# Maximum shift of a host atom, outward shift of the neighbours and maximum gap near the Fermi level of point defects in crystals that contain phosphorus

Calculations with PBE in VASP 6.6.1 gave the maximum shift of a host atom, outward shift of the neighbours and maximum gap near the Fermi level listed here for 10 point defects in crystals that contain phosphorus.

\begin{tabular}{lrrrrr}
\hline
crystal & crystal structure & defect & max. shift of a host atom (Å) & mean outward shift of neighbours (Å) & max. gap near the Fermi level (eV) \\
\hline
In3AsP2 & I-4m2 & P vacancy, cell of 29 atoms & 0.392 & -0.18 & 0.6 \\
GaP & zinc blende & P vacancy, cell of 31 atoms & 0.164 & -0.16 & 1.0 \\
AlGa2In3P6 & P3m1 & Al-on-In antisite (site 3 of 3), cell of 36 atoms & 0.178 & -0.15 & 0.8 \\
GaInP2 & P3m1 & P-on-Ga antisite, cell of 36 atoms & 0.170 & 0.00 & 0.3 \\
Al2GaP3 & Cm & Ga-on-Al antisite (site 3 of 4), cell of 24 atoms & 0.009 & 0.01 & 1.6 \\
LiPS3 & C2/m & P-on-Li antisite, cell of 30 atoms & 0.269 & 0.03 & 0.9 \\
AlGa2As2P & Imm2 & P-on-Ga antisite, cell of 30 atoms & 0.062 & 0.05 & 0.5 \\
Ga3PO7 & R3m & Ga vacancy, cell of 32 atoms & 0.229 & 0.06 & 2.8 \\
BaCd2P2 & P-3m1 & Cd vacancy, cell of 29 atoms & 0.196 & 0.07 & 0.6 \\
Al5AsP4 & I-4 & Al-on-As antisite, cell of 40 atoms & 0.168 & 0.11 & 0.4 \\
\hline
\end{tabular}

At 2.8 eV, the maximum gap near the Fermi level of the Ga vacancy in Ga3PO7 is the largest in the table. The smallest is that of the P-on-Ga antisite in GaInP2, at 0.3 eV. Within this table, the outward shift of the neighbours does not follow the maximum gap near the Fermi level in any clear way.